Here 13 crystals that contain nitrogen are listed with density and mean nearest-neighbour distance. These values were calculated in VASP with r2SCAN. The mean atomic mass is not a calculated result. It follows from the formula.

| crystal | structure | mean atomic mass (u) | density (g/cm³) | mean nearest-neighbour distance (Å) |
|---|---|---|---|---|
| B7P2N5 | I-4m2 | 15 | 3.33 | 1.66 |
| AlB2N3 | P-4m2 | 15 | 3.45 | 1.66 |
| B2AsN | Cm | 28 | 4.49 | 1.68 |
| Sc2Al3InN6 | Amm2 | 31 | 5.01 | 2.05 |
| Ti8CN7 | Cmmm | 31 | 5.33 | 2.12 |
| Al3InN4 | P-43m | 31 | 4.52 | 1.94 |
| Ti4NbN5 | C2/m | 35 | 6.02 | 2.11 |
| Ga6PN5 | Cm | 43 | 5.66 | 1.98 |
| Al4As3N | Pm-3m | 43 | 4.51 | 2.52 |
| Sc3In2N5 | I4/mmm | 43 | 6.02 | 2.26 |
| Cd3BN3 | P4/mmm | 56 | 6.83 | 1.90 |
| TiTaN2 | P4/mmm | 64 | 10.50 | 2.16 |
| HfMo2N3 | P-3m1 | 69 | 10.78 | 2.21 |

In most pairs of crystals, the one with the larger mean nearest-neighbour distance also has the higher mean atomic mass. The tendency fails for Ti8CN7 and Cd3BN3. The mean nearest-neighbour distance is 2.12 Å for Ti8CN7 and 1.90 Å for Cd3BN3. The mean atomic mass is 31 u for Ti8CN7 and 56 u for Cd3BN3, so that of Ti8CN7 is lower.